This table covers 9 point defects in crystals that contain sulfur. For each one it gives the change in volume per atom and distance to the site's neighbours. We calculated these with r2SCAN+D3(BJ), using the unnamed plane-wave code.

| crystal | crystal structure | defect | change in volume (%) | mean distance to neighbours (Å) |
|---|---|---|---|---|
| Sb2S3 | Pnma | Br-doped, cell of 40 atoms | 1.5 | 2.99 |
| Zr2Sn2SeS7 | P3m1 | 14.3% Br | 0.9 | 2.79 |
| MoS2 | P6_3/mmc | Ce-doped, cell of 24 atoms | 4.5 | 2.60 |
| TiMoSe2S2 | P3m1 | Cl-doped, cell of 24 atoms | 0.2 | 2.51 |
| Ga8Se5S3 | P3m1 | Ge-doped, cell of 48 atoms | 0.4 | 2.47 |
| WS2 | P6_3/mmc | Gd-doped, cell of 24 atoms | 4.4 | 2.59 |
| Bi2Te2S | R-3m | As-doped, cell of 35 atoms | −1.9 | 2.79 |
| HfS2 | CdI2 type | 12.5% Ge | −2.7 | 2.76 |
| Sb2AsS2 | C2/m | Sn-doped, cell of 30 atoms | 1.2 | 2.78 |

For these crystals, the distance to the site's neighbours does not follow the change in volume per atom in any clear way. Of all the crystals, Ce-doped MoS2 has the largest change in volume per atom (4.5 %). HfS2 with 12.5% Ge has the smallest change in volume per atom (−2.7 %).